The 9 crystals of space group P3m1 in the following table are characterised by their volume per atom, density, minimum direct gap and formation energy, each value being the result of a calculation with WC in Quantum ESPRESSO.

| crystal | volume per atom (Å³) | density (g/cm³) | minimum direct gap (eV) | formation energy (eV/atom) |
|---|---|---|---|---|
| ScAlP2 | 23.03 | 2.4 | 1.7 | −0.71 |
| AlInAsP | 24.11 | 4.3 | 1.1 | −0.34 |
| CaMg2AsP | 22.08 | 2.9 | 1.9 | −0.97 |
| Si3Ge | 20.66 | 3.2 | 0.8 | 0.02 |
| MgZnSeS | 22.44 | 3.7 | 1.6 | −0.97 |
| BaMg2AsP | 25.58 | 3.8 | 1.7 | −0.97 |
| GaBP2 | 15.67 | 3.8 | 1.0 | −0.15 |
| MgCdHgS3 | 24.22 | 5.0 | 0.6 | −0.73 |
| Zn3TeS2 | 22.04 | 4.9 | 0.2 | −0.63 |

Of the crystals listed, MgCdHgS3 has the highest density, 5.0 g/cm³, and ScAlP2 the lowest, at 2.4 g/cm³. A tendency can be seen between the two properties, in that a higher density usually comes with a smaller minimum direct gap. Compare BaMg2AsP and Si3Ge. Although the density of BaMg2AsP is higher (3.8 g/cm³ against 3.2 g/cm³), its minimum direct gap (1.7 eV) is larger than the 0.8 eV of Si3Ge. Averaged over the 3 crystals that contain sulfur, the density comes to 4.5 g/cm³, compared with 3.4 g/cm³ for the remainder.